### Formation energy, density, mean nearest-neighbour distance and lattice parameter c for a set of crystals of the WC type: calculated values

For 9 crystals of the WC type, the formation energy, density, mean nearest-neighbour distance and lattice parameter c were calculated with SevenNet-0 using SevenNet 0.13.0. The results are collected in the following table.

```
crystal,formation energy (eV/atom),density (g/cm³),mean nearest-neighbour distance (Å),c (Å)
CuAg,0.13,9.342,2.747,4.424
CoRh,0.08,10.657,2.574,4.138
MoC,-0.08,8.520,2.205,2.827
FePt,-0.10,14.738,2.660,4.250
TaC,-0.25,13.759,2.276,2.870
NbN,-0.99,8.006,2.247,2.906
TaN,-1.03,14.786,2.238,2.900
VN,-1.10,6.250,2.064,2.647
TiS,-1.43,4.484,2.479,3.248
```

At the two ends of the range in lattice parameter c are VN, with 2.647 Å, and CuAg, with 4.424 Å. There is a general tendency for the lattice parameter c to be larger in crystals with a larger mean nearest-neighbour distance. Not every pair follows the trend, however. TaC has a larger mean nearest-neighbour distance than NbN, with 2.276 Å compared with 2.247 Å, but its lattice parameter c of 2.870 Å is smaller than the 2.906 Å of NbN. Along the series VN 2.647 Å, NbN 2.906 Å, TaN 2.900 Å, in which a single element is exchanged for the one below it in its group, the lattice parameter c shows no steady trend.